Outward shift of the neighbours and maximum shift of a host atom across point defects in crystals that contain silicon

This covers 7 point defects in crystals that contain silicon. The outward shift of the neighbours and maximum shift of a host atom in the table were all obtained from PET-OMat-S calculations in UPET.

```
crystal,crystal structure,defect,mean outward shift of neighbours (Å),max. shift of a host atom (Å)
Ti3Ta2Si3,Ama2,"Ti-on-Ta antisite (15-fold site), cell of 32 atoms",-0.001,0.038
SiC,P3m1,"C vacancy (site 5 of 5), cell of 39 atoms",0.064,0.069
ZrTi3Si3Ge,Pm,"Si vacancy (site 2 of 3), cell of 31 atoms",-0.019,0.139
Mg2SiSnN4,I-4,"Sn vacancy, cell of 31 atoms",0.232,0.233
CoIrSi4,R-3m,"Si vacancy (10-fold site), cell of 23 atoms",-0.039,0.255
Si4GeC3,P-4m2,"C-on-Si antisite (next to 2 C), cell of 32 atoms",-0.216,0.339
LaMnSi,P4/nmm,"Mn vacancy, cell of 23 atoms",-0.258,0.374
```

As a rule, a larger maximum shift of a host atom goes along with a smaller outward shift of the neighbours in this table, though it doesn't hold for every pair. One exception is the Sn vacancy in Mg2SiSnN4 compared with the Ti-on-Ta antisite in Ti3Ta2Si3: the maximum shift of a host atom of the Sn vacancy in Mg2SiSnN4 is larger (0.233 Å against 0.038 Å), but its outward shift of the neighbours is larger, at 0.232 Å against -0.001 Å.